For 18 crystals of space group R-3m that contain oxygen, the band gap and volume per atom were calculated with PBE, using VASP. The values are collected below. The mean atomic mass is read off the formula, so it does not depend on the calculations.

| crystal | band gap (eV) | mean atomic mass (u) | volume per atom (Å³) |
|---|---|---|---|
| MnCdO2 | 0.000 | 50 | 12.383 |
| Ca2TeO | 0.669 | 56 | 22.329 |
| GeSnO2 | 0.000 | 56 | 15.076 |
| RbKCd2O3 | 0.000 | 57 | 29.922 |
| TlAuO2 | 0.000 | 108 | 15.011 |
| LaOF | 4.259 | 58 | 16.154 |
| Ni3O2 | 0.000 | 42 | 11.508 |
| Mg2Ga3InO8 | 2.528 | 36 | 11.414 |
| Ga3NO3 | 1.668 | 39 | 10.701 |
| SiCO4 | 5.606 | 17 | 13.587 |
| Mg6ZnO7 | 3.329 | 23 | 9.668 |
| RbKCu2O3 | 0.000 | 43 | 25.424 |
| Li3Ni3RuO8 | 0.000 | 28 | 9.592 |
| NiCu5O8 | 0.000 | 36 | 10.255 |
| CoAgO2 | 0.000 | 50 | 10.962 |
| FeNiO2 | 0.000 | 37 | 9.488 |
| Mg2GaIn3O8 | 1.881 | 42 | 12.641 |
| NaLi6BiO6 | 1.401 | 26 | 10.807 |

In most cases a crystal whose volume per atom is larger than another's also has a mean atomic mass that is higher. SiCO4 and Ga3NO3 go the other way. Although the volume per atom of SiCO4 is larger (13.587 Å³ versus 10.701 Å³), its mean atomic mass of 17 u is lower than the 39 u found for Ga3NO3.

Taking only the 4 crystals that contain nickel, the mean volume per atom comes to 10.211 Å³, against 15.434 Å³ for the remaining ones. A similar volume per atom does not mean a similar mean atomic mass: GeSnO2 and TlAuO2 have volumes per atom of 15.076 Å³ and 15.011 Å³ but mean atomic masses of 56 u and 108 u.